# Crystals of the CdI2 type: volume per atom, Poisson's ratio and longitudinal speed of sound

We calculated volume per atom, Poisson's ratio and longitudinal speed of sound for 7 crystals of the CdI2 type with PET-OMat-S. UPET 0.3.1 was used for all runs. The results are listed below.

\begin{tabular}{lrrr}
\hline
crystal & volume per atom (Å³) & Poisson's ratio & longitudinal speed of sound (km/s) \\
\hline
LiAg2 & 16.886 & 0.3509 & 3.3 \\
Hf2C & 16.568 & 0.3469 & 4.1 \\
TaMo2 & 16.506 & 0.3327 & 5.3 \\
LiAu2 & 16.494 & 0.4086 & 2.9 \\
Ag2F & 15.461 & 0.3894 & 3.5 \\
Ag2O & 14.657 & 0.3691 & 3.9 \\
LiCu2 & 12.183 & 0.3501 & 4.5 \\
\hline
\end{tabular}

For LiAu2 the Poisson's ratio is 0.4086, the highest value here. For TaMo2 it is 0.3327, the lowest value. A higher longitudinal speed of sound tends to go with a lower Poisson's ratio. This is a tendency, not a strict rule. Ag2F and LiAg2 go against this tendency. Ag2F has the higher longitudinal speed of sound of the two (3.5 km/s against 3.3 km/s). Yet its Poisson's ratio is higher: 0.3894 against 0.3509. The Poisson's ratio grows at each step down the group in the series LiCu2 0.3501, LiAg2 0.3509, LiAu2 0.4086.